## Crystals of three elements, calculated minimum direct gaps

Calculated values of minimum direct gaps for 11 crystals of three elements follow. Method: HSE06. Program: VASP 6.6.1. Before these calculations, each structure was relaxed with r2SCAN. The mean atomic mass is taken from the formula, not from any calculation.

| crystal | structure | minimum direct gap (eV) | mean atomic mass (u) |
|---|---|---|---|
| GaInSb2 | Pmn2_1 | 0.485 | 107 |
| GePbP2 | I-42d | 0.518 | 85 |
| Zn3Hg2Te5 | I-4m2 | 0.958 | 124 |
| Sn2PN3 | P2_1 | 1.094 | 52 |
| Ga2AsP | P-4m2 | 1.989 | 61 |
| Sc3GaN4 | P-6m2 | 2.455 | 33 |
| NaBiO3 | R-3 | 2.736 | 56 |
| Hf2SeN2 | P-3m1 | 2.821 | 93 |
| K3LiO2 | Pn-3m | 2.957 | 26 |
| SiSn3O8 | Cmmm | 3.228 | 43 |
| KNbO3 | P4mm | 3.830 | 36 |

Where the minimum direct gap is larger, the mean atomic mass is mostly lower. Hf2SeN2 is an exception: its minimum direct gap is larger than that of Sn2PN3 (2.821 eV against 1.094 eV), yet its mean atomic mass is higher (93 u against 52 u). The minimum direct gap ranges from 0.485 eV for GaInSb2 to 3.830 eV for KNbO3. The minimum direct gap averages 3.188 eV among the 4 crystals that contain oxygen and 1.474 eV among the others.